The table lists the distance to the site's neighbours and change in volume per atom of 9 point defects in crystals that contain sulfur. All values were calculated with r2SCAN in the unnamed plane-wave code.

```json
[
  {"crystal": "NbTl3S4", "crystal structure": "I-43m", "defect": "16.7% Hg", "mean distance to neighbours (Å)": 2.95, "change in volume (%)": -2.92},
  {"crystal": "YS2", "crystal structure": "C2/m", "defect": "La-doped, cell of 24 atoms", "mean distance to neighbours (Å)": 2.91, "change in volume (%)": 1.99},
  {"crystal": "LaMo6S8", "crystal structure": "R-3", "defect": "Br-doped, cell of 30 atoms", "mean distance to neighbours (Å)": 2.70, "change in volume (%)": 1.89},
  {"crystal": "Ag2HgSiS4", "crystal structure": "I-42m", "defect": "Sb-doped, cell of 32 atoms", "mean distance to neighbours (Å)": 2.70, "change in volume (%)": 1.74},
  {"crystal": "TiS2", "crystal structure": "Fd-3m", "defect": "3.12% Se", "mean distance to neighbours (Å)": 2.56, "change in volume (%)": 0.28},
  {"crystal": "Ir3S8", "crystal structure": "R-3", "defect": "Cl-doped, cell of 33 atoms", "mean distance to neighbours (Å)": 2.50, "change in volume (%)": 0.92},
  {"crystal": "Ba2CuHgS4", "crystal structure": "P4/mmm", "defect": "As-doped, cell of 32 atoms", "mean distance to neighbours (Å)": 2.43, "change in volume (%)": -0.57},
  {"crystal": "CuInS2", "crystal structure": "I-42d", "defect": "25% Ti", "mean distance to neighbours (Å)": 2.43, "change in volume (%)": 5.39},
  {"crystal": "CdS", "crystal structure": "wurtzite", "defect": "W-doped, cell of 36 atoms", "mean distance to neighbours (Å)": 2.34, "change in volume (%)": -0.58}
]
```

The largest distance to the site's neighbours in the table belongs to NbTl3S4 with 16.7% Hg, at 2.95 Å. The smallest belongs to W-doped CdS, at 2.34 Å. For these crystals, knowing the change in volume per atom does not help to guess the distance to the site's neighbours.